# Data on crystals that contain oxygen: Fermi velocity and density of states near the Fermi level

The table below gives the Fermi velocity and density of states near the Fermi level of 6 crystals that contain oxygen, calculated with LAK in VASP 6.6.1. The geometries were taken from an earlier relaxation with PBE. The mean atomic mass is not a calculated result but follows from the formula.

<table>
<tr><th>crystal</th><th>structure</th><th>mean Fermi velocity (×10⁵ m/s)</th><th>DOS within 0.2 eV of the Fermi level (states/eV per atom)</th><th>mean atomic mass (u)</th></tr>
<tr><td>ZnCuO2</td><td>P-4m2</td><td>2.40</td><td>0.378</td><td>40.23</td></tr>
<tr><td>InCuO2</td><td>P4mm</td><td>5.00</td><td>0.357</td><td>52.59</td></tr>
<tr><td>CuScO2</td><td>P4/mmm</td><td>5.09</td><td>0.302</td><td>35.12</td></tr>
<tr><td>YAuTeO</td><td>P3m1</td><td>3.08</td><td>0.271</td><td>107.37</td></tr>
<tr><td>Nb2BO</td><td>R-3m</td><td>7.72</td><td>0.262</td><td>53.16</td></tr>
<tr><td>YAgTeO</td><td>P3m1</td><td>2.73</td><td>0.243</td><td>85.09</td></tr>
</table>

At 0.378 states/eV per atom, the density of states near the Fermi level of ZnCuO2 is the highest in the table. The density of states near the Fermi level of YAgTeO, at 0.243 states/eV per atom, is the lowest. The mean atomic masses and densities of states near the Fermi level broadly run in opposite directions: crystals with a higher mean atomic mass mostly show a lower density of states near the Fermi level. One departure from the tendency involves ZnCuO2 and CuScO2. Although ZnCuO2 has the higher mean atomic mass of the two, at 40.23 u against 35.12 u, its density of states near the Fermi level of 0.378 states/eV per atom is higher than the 0.302 states/eV per atom of CuScO2. The mean atomic mass of InCuO2, 52.59 u, is close to that of Nb2BO, 53.16 u. Their densities of states near the Fermi level, however, are 0.357 states/eV per atom and 0.262 states/eV per atom.